optB86b-vdW calculations in VASP give the maximum atomic spin moment and degree of spin polarisation near the Fermi level of the 6 crystals that contain nitrogen listed here. All structures had first been relaxed, using PBEsol.

```
crystal  structure  max. spin moment of an atom (μB)  degree of spin polarisation (%)
Nb4CrN5     I4/mmm                               2.6                              7.0
ZrCr2N3      P-3m1                               2.4                             11.9
TiCrN2      P4/mmm                               2.3                              4.3
Nb3CrN4       C2/m                               2.2                             19.8
Ti3CrN4       C2/m                               1.5                             31.7
Hf3CrN4       C2/m                               1.0                             55.7
```

Degree of spin polarisation near the Fermi level and maximum atomic spin moment tend to move in opposite directions, a higher degree of spin polarisation near the Fermi level mostly paired with a smaller maximum atomic spin moment. Compare Nb4CrN5 with TiCrN2: degree of spin polarisation near the Fermi level 7.0 % against 4.3 %, maximum atomic spin moment 2.6 μB against 2.3 μB. The degree of spin polarisation near the Fermi level of Nb4CrN5 is higher, and still its maximum atomic spin moment is larger. Hf3CrN4 has the highest degree of spin polarisation near the Fermi level, 55.7 %, and TiCrN2 the lowest, 4.3 %.